## Calculated minimum direct gap and effective electron mass of crystals of space group C2/m

The minimum direct gap and effective electron mass given below for 8 crystals of space group C2/m were obtained from PBE calculations performed with CP2K. All calculations used structures that had been relaxed beforehand with r2SCAN. Unlike the other columns, the mean atomic mass is obtained from the formula alone and not from the calculations.

| crystal | mean atomic mass (u) | minimum direct gap (eV) | electron mass (mₑ) |
|---|---|---|---|
| Zn2Pb3Te4Se | 134.2 | 0.39 | 0.27 |
| CdSnO3 | 55.8 | 0.77 | 0.19 |
| Y3In4N7 | 58.9 | 1.28 | 0.16 |
| Y3Ga4N7 | 46.0 | 1.77 | 0.21 |
| Y3Al4N7 | 33.8 | 1.77 | 0.35 |
| YSc2In3N6 | 50.6 | 2.00 | 0.20 |
| Ga2O3 | 37.5 | 2.33 | 0.24 |
| Mg4Zn3O7 | 29.0 | 2.95 | 0.29 |

The minimum direct gap ranges from 0.39 eV for Zn2Pb3Te4Se to 2.95 eV for Mg4Zn3O7. There is a general tendency for the minimum direct gap to decrease as the mean atomic mass increases. The trend does not hold for YSc2In3N6 and Y3Al4N7. The mean atomic mass is higher for YSc2In3N6 (50.6 u) than for Y3Al4N7 (33.8 u), but the minimum direct gap of YSc2In3N6, 2.00 eV, is larger than the 1.77 eV of Y3Al4N7.